# Crystals that contain oxygen: density, mean nearest-neighbour distance and band gap

The table below gives density, mean nearest-neighbour distance and band gap for 8 crystals that contain oxygen, calculated with PBEsol using VASP.

| crystal | structure | density (g/cm³) | mean nearest-neighbour distance (Å) | band gap (eV) |
|---|---|---|---|---|
| CrW3O12 | P4 | 6.3 | 1.781 | 0.000 |
| CuAg2O3 | C2/c | 7.0 | 1.974 | 0.000 |
| ZrSeO | I-4m2 | 5.2 | 2.284 | 0.000 |
| Bi2SO2 | P-3m1 | 8.8 | 2.458 | 1.629 |
| Zn2Si2GeO8 | C2/m | 4.5 | 1.720 | 2.069 |
| Ca3Sn2O7 | Cmcm | 4.9 | 2.105 | 2.533 |
| Ca4CdO5 | Immm | 4.3 | 2.367 | 2.604 |
| TiGe3O8 | P-4m2 | 2.5 | 1.732 | 3.552 |

Across the table, a higher density tends to go with a smaller band gap. Bi2SO2 and CrW3O12 are an example where the tendency fails: the density of Bi2SO2 is higher (8.8 g/cm³ against 6.3 g/cm³), and still its band gap, 1.629 eV, is larger than the 0.000 eV found for CrW3O12. Bi2SO2 has the highest density in the table, at 8.8 g/cm³. The lowest density belongs to TiGe3O8, at 2.5 g/cm³.